### Mean nearest-neighbour distance and shear modulus of crystals that contain germanium

This entry recorded the mean nearest-neighbour distance and shear modulus of 11 crystals that contain germanium. All values were calculated at the PET-OMat-S level with UPET.

\begin{tabular}{lrr}
\hline
crystal & mean nearest-neighbour distance (Å) & shear modulus (GPa) \\
\hline
Si3Ge2SnN8 (C2/m) & 1.87 & 184.7 \\
GeC (R-3m) & 1.79 & 134.2 \\
Hf2Co4Si3Ge (Amm2) & 2.36 & 90.6 \\
GeTeO4 (Cmmm) & 1.98 & 74.2 \\
Si2GeC (P-4m2) & 2.08 & 51.8 \\
Pd2SiGe (P2\_1/c) & 2.48 & 45.2 \\
Ni3MoSi2Ge2 (Pm) & 2.38 & 44.9 \\
HfGe5N8 (Pm) & 1.87 & 41.1 \\
CaGe2 (R-3m) & 2.73 & 35.0 \\
GePb3Se4 (P4/mmm) & 2.96 & 23.9 \\
Ge3Pb (P3m1) & 2.60 & 23.2 \\
\hline
\end{tabular}

The crystals with the larger mean nearest-neighbour distance generally had the lower shear modulus. Not every crystal followed this tendency. Hf2Co4Si3Ge, with a mean nearest-neighbour distance of 2.36 Å, had a larger mean nearest-neighbour distance than HfGe5N8 (1.87 Å), yet its shear modulus of 90.6 GPa was higher than the 41.1 GPa of HfGe5N8.